Results for crystals of space group R-3m that contain bromine: density, band gap and lattice parameter a

We consider 10 crystals of space group R-3m that contain bromine. Their density, band gap and lattice parameter a were computed in VASP at the rev-vdW-DF2 level and are listed below. One column differs in kind. The mean atomic mass follows from the formula and is not a calculated result.

| crystal | mean atomic mass (u) | density (g/cm³) | band gap (eV) | a (Å) |
|---|---|---|---|---|
| BrN2O | 31.0 | 3.60 | 0.00 | 2.982 |
| Ca2BrN | 43.5 | 3.60 | 2.37 | 3.683 |
| MnBr2 | 71.6 | 4.48 | 1.21 | 3.833 |
| PdBrCl | 73.9 | 5.53 | 0.00 | 3.739 |
| PdBr2 | 88.7 | 6.20 | 0.00 | 3.808 |
| CdBr2 | 90.7 | 5.17 | 2.55 | 4.008 |
| La2GeBr2 | 102.1 | 5.10 | 0.40 | 4.395 |
| SnPbBr4 | 107.6 | 5.14 | 2.08 | 4.372 |
| GePbI2Br2 | 115.6 | 5.41 | 1.31 | 4.281 |
| PbBr2 | 122.3 | 5.71 | 2.45 | 4.427 |

At the top of the range lies PbBr2, with a lattice parameter a of 4.427 Å. At the bottom lies BrN2O, with 2.982 Å. Crystals with a larger lattice parameter a tend to have a higher mean atomic mass as well. The rule is not strict. Not every pair follows this. La2GeBr2 has a lattice parameter a of 4.395 Å, and GePbI2Br2 one of 4.281 Å. The mean atomic mass of La2GeBr2 is lower, however, at 102.1 u compared with 115.6 u. Consider the 3 crystals that contain lead. Their mean lattice parameter a is 4.360 Å. The remaining crystals average 3.778 Å.